The mean nearest-neighbour distance and band gap given below for 12 sheets that contain zirconium were obtained from LDA calculations performed with SIESTA.

\begin{tabular}{lrrr}
\hline
crystal & form & mean nearest-neighbour distance (Å) & band gap (eV) \\
\hline
ZrHfTeSe3 & 2 layers & 2.6764 & 0.000 \\
ZrSnTeS3 & single layer & 2.5674 & 0.000 \\
ZrMoP2Cl2 & single layer & 2.4510 & 0.000 \\
ZrTiSnSe6 & single layer & 2.5893 & 0.000 \\
ZrSnTe2S2 & single layer & 2.6599 & 0.000 \\
ZrSnTe4 & single layer & 2.8830 & 0.000 \\
ZrSe2 & 4 layers & 2.6706 & 0.199 \\
ZrS2 & 3 layers & 2.5358 & 0.762 \\
ZrHf2S6 & single layer & 2.5132 & 0.933 \\
ZrIN & 2 layers & 2.3927 & 1.102 \\
ZrBrN & 2 layers & 2.3230 & 1.669 \\
ZrNCl & 2 layers & 2.3131 & 1.756 \\
\hline
\end{tabular}

As a rule, though not in every case, the mean nearest-neighbour distance is smaller for crystals whose band gap is larger. ZrSe2 and ZrMoP2Cl2 depart from this trend: ZrSe2 has the larger band gap (0.199 eV against 0.000 eV), yet its mean nearest-neighbour distance is larger (2.6706 Å against 2.4510 Å). The mean nearest-neighbour distance ranges from 2.3131 Å for ZrNCl to 2.8830 Å for ZrSnTe4.